### Crystals of space group P4/nmm that contain fluorine compared by lattice parameter c, mean nearest-neighbour distance and density

The table below gives the lattice parameter c, mean nearest-neighbour distance and density of 6 crystals of space group P4/nmm that contain fluorine, calculated with PBE+D3(BJ) in CP2K.

```
crystal   c (Å)  mean nearest-neighbour distance (Å)  density (g/cm³)
BaIF     8.0203                               3.0189              5.3
BaBrF    7.5196                               2.9372              5.0
BaClF    7.2695                               2.8412              4.5
PbBrF    7.5837                               2.7937              7.5
SrBrF    7.3226                               2.7700              4.7
SrClF    6.9803                               2.6988              3.9
```

In most cases, going to a crystal with a larger mean nearest-neighbour distance also brings a larger lattice parameter c. A counterexample is BaBrF, which has a larger mean nearest-neighbour distance than PbBrF (2.9372 Å against 2.7937 Å) and still a lattice parameter c that is smaller (7.5196 Å against 7.5837 Å). Consider BaClF 2.8412 Å, BaBrF 2.9372 Å, BaIF 3.0189 Å. One element is replaced by the next one down its group each time, and each time the mean nearest-neighbour distance goes up.